Using the unnamed code with HISS, we obtained the change in volume per atom, density of states near the Fermi level and distance to the site's neighbours of 8 point defects in crystals that contain hafnium, listed below.

| crystal | crystal structure | defect | change in volume (%) | DOS within 0.4 eV of the Fermi level (states/eV per atom) | mean distance to neighbours (Å) |
|---|---|---|---|---|---|
| Hf2Ge | I4/mcm | In-doped, cell of 24 atoms | 2.039 | 0.312 | 2.856 |
| Hf3Si2 | P4/mbm | 4.17% Nb | -0.731 | 0.444 | 2.731 |
| HfB2 | P6/mmm | Zr-doped, cell of 24 atoms | 0.401 | 0.084 | 2.512 |
| Hf4Co7Ge6 | Im-3m | 14.3% Ni | 1.073 | 0.388 | 2.509 |
| HfC | rock salt | Bi-doped, cell of 32 atoms | 1.182 | 0.131 | 2.375 |
| HfN | rock salt | 3.7% Cd | 0.490 | 0.218 | 2.324 |
| ZrHf2C2 | R-3m | Nb-doped, cell of 35 atoms | -1.110 | 0.379 | 2.318 |
| HfNi2Si2 | I4/mmm | Ge-doped, cell of 45 atoms | 0.439 | 0.301 | 2.303 |

Across these crystals, the density of states near the Fermi level gives little guide to the change in volume per atom.